## Density and mean nearest-neighbour distance computed for crystals that contain aluminium

The table below lists the density and mean nearest-neighbour distance of 14 crystals that contain aluminium, calculated with PET-MAD-S 1.6 in UPET. The mean atomic mass column is derived from the formula of each crystal, not calculated.

```
crystal       structure  mean atomic mass (u)  density (g/cm³)  mean nearest-neighbour distance (Å)
AlInBiAs           P3m1                106.43             5.84                                2.581
Al4CuAg            Cmme                 46.56             4.85                                2.574
Al2B3P5             R3m                 24.13             2.69                                2.045
AlGaInBiSb4         I-4                113.44             5.52                                2.758
AlAg             P4/mmm                 67.43             6.84                                2.834
AlIn3As2N2          R3m                 68.66             5.66                                2.262
Al3Ga2InN6         P31m                 34.94             5.04                                1.922
AlCuAg2            Pmm2                 76.57             8.42                                2.705
ScAl3B2N6          P3m1                 19.30             3.36                                1.745
Cs2NaAlF6         Fm-3m                 42.98             4.51                                2.143
Al2GaInSbAs3         Cm                 73.13             4.71                                2.501
Ta3Nb3Al2          Pmm2                109.44            10.41                                2.639
BaAlAuH6          F-43m                 40.81             5.28                                1.949
ScAl2B3N6          P31m                 17.95             3.38                                1.658
```

The density ranges from 2.69 g/cm³ for Al2B3P5 to 10.41 g/cm³ for Ta3Nb3Al2. Crystals with a higher density tend to have a higher mean atomic mass as well.

Compare AlAg and AlGaInBiSb4: the density is 6.84 g/cm³ for AlAg and 5.52 g/cm³ for AlGaInBiSb4, so AlAg has the higher density. Its mean atomic mass, however, is lower: 67.43 u against 113.44 u. Why is AlGaInBiSb4 less dense than AlAg despite its heavier atoms? Its atoms take up more room (34.1 Å³ against 16.4 Å³), and density is mean atomic mass over volume per atom.